**Crystals that contain hafnium: calculated volume per atom and density**

We calculated volume per atom and density for 10 crystals that contain hafnium. The method was PBE, and the program was VASP. No calculation was needed for the mean atomic mass. The formula gives it.

```
crystal,volume per atom (Å³),density (g/cm³),mean atomic mass (u)
ZrHf3S8 (P-3m1),25.1,4.87,74
Hf5C3 (P-6m2),24.4,7.92,116
Hf4C (Fmmm),21.7,11.11,145
Hf3Pd (Cu3Au type),20.2,13.20,160
Hf3Ta2F (P-3m1),18.4,13.75,153
HfTi2Ge3 (P6/mmm),17.9,7.61,82
Hf3Si2F (P-6m2),17.2,9.81,102
HfSiO4 (I-4m2),11.5,6.50,45
Hf3H4 (Immm),11.0,11.66,77
HfSiO4 (P2/c),9.8,7.68,45
```

The highest density belongs to Hf3Ta2F. The lowest belongs to ZrHf3S8. On the whole, the mean atomic mass follows the density upward. One exception involves Hf3H4 and Hf5C3. Of the two, Hf3H4 has the higher density, 11.66 g/cm³ to 7.92 g/cm³. Its mean atomic mass, at 77 u, is lower than the 116 u of Hf5C3. Despite its heavier atoms, Hf5C3 has the lower density. Its volume per atom is 24.4 Å³, while that of Hf3H4 is 11.0 Å³. The extra volume outweighs the extra mass.